Listed here are the gap between filled and empty levels, substitution energy, change in volume per atom and distance to the site's neighbours of 7 aluminium-doped crystals that contain nitrogen, each value calculated with r2SCAN in VASP.

```
crystal   crystal structure                      defect  gap between filled and empty levels (eV)  substitution energy (eV)  change in volume (%)  mean distance to neighbours (Å)
ScN             zinc blende  Al-doped, cell of 32 atoms                                      2.69                       1.0                  -2.0                            1.946
Sc3InN4                C2/m  Al-doped, cell of 32 atoms                                      0.99                      -2.3                  -2.2                            2.165
Ga2InN3              P6_3mc  Al-doped, cell of 36 atoms                                      0.99                      -1.9                  -0.5                            1.930
SiGe5N8                R-3m  Al-doped, cell of 28 atoms                                      0.00                      -1.0                   0.1                            1.895
Ga5In3N8               P3m1  Al-doped, cell of 48 atoms                                      0.57                      -1.9                  -0.4                            1.931
Si3Ge3N8                 P3  Al-doped, cell of 28 atoms                                      0.00                      -1.0                   0.2                            1.847
YGa2N3                 P3m1  Al-doped, cell of 24 atoms                                      1.81                      -1.8                  -0.8                            1.951
```

In most pairs of crystals, the one with the larger gap between filled and empty levels has the smaller change in volume per atom. The tendency does not hold for Al-doped YGa2N3 and Al-doped Sc3InN4. The gap between filled and empty levels of Al-doped YGa2N3 is larger (1.81 eV against 0.99 eV), but its change in volume per atom (-0.8 %) is larger than that of Al-doped Sc3InN4 (-2.2 %). The defects are neutral, and their energies are for atoms exchanged with the pure elements.